# Worked example: the minimum direct gap and volume per atom of crystals of space group Fm-3m

The following table gives calculated values for the minimum direct gap and volume per atom of 8 crystals of space group Fm-3m. The calculations were carried out in GPAW with PBEsol. The mean atomic mass given in the table is not a result of the calculations. It follows directly from the chemical formula.

| crystal | minimum direct gap (eV) | volume per atom (Å³) | mean atomic mass (u) |
|---|---|---|---|
| Rb2AgSbBr6 | 1.83 | 33.6 | 88.00 |
| Ba2MgMoO6 | 2.18 | 13.1 | 49.09 |
| CaWPb2O6 | 2.32 | 14.1 | 73.43 |
| Rb2PtF6 | 2.74 | 17.5 | 53.33 |
| Cs3TlCl6 | 2.81 | 37.8 | 81.58 |
| Mg2OsH6 | 3.29 | 8.0 | 27.21 |
| SbF3 | 3.49 | 11.0 | 44.69 |
| Rb2KScF6 | 6.52 | 18.2 | 36.90 |

Broadly speaking, the mean atomic mass decreases as the minimum direct gap increases in this set, so that a larger minimum direct gap generally means a lower mean atomic mass. The trend does not hold for Cs3TlCl6 and Ba2MgMoO6. Although the minimum direct gap of Cs3TlCl6 is larger (2.81 eV compared with 2.18 eV), its mean atomic mass of 81.58 u is higher than the 49.09 u of Ba2MgMoO6. Of the crystals in the table, Rb2KScF6 has the largest minimum direct gap, 6.52 eV, and Rb2AgSbBr6 has the smallest, 1.83 eV.